**Crystals that contain titanium and their calculated net spin moment per atom and formation energy**

The net spin moment per atom and formation energy of 9 crystals that contain titanium were calculated with PBEsol, using VASP 6.6.1, and are collected in the table.

```
crystal            net moment per atom (μB)  formation energy (eV/atom)
Cs4Ti2S5 (Cm)                         0.000                     -1.1393
TiAg3 (P6_3/mmc)                      0.230                      0.1068
Ti2NbVO8 (P1)                         0.165                     -2.8642
Hf2Ti2VN5 (Imm2)                      0.037                     -1.7747
HfTi2VO8 (P-4m2)                      0.076                     -3.0673
Ti2NbCo4Ag (P2/m)                     0.160                     -0.2032
Ti3Ta3C4 (P3m1)                       0.032                     -0.5841
SrCaTiMnO6 (Pmmm)                     0.300                     -2.8176
Hf2TiRuO8 (C222)                      0.167                     -2.7666
```

In this set, formation energy and net spin moment per atom do not appear to be related in any clear way. For the 4 crystals that contain oxygen, the formation energy averages -2.8789 eV/atom. The other crystals average -0.7189 eV/atom.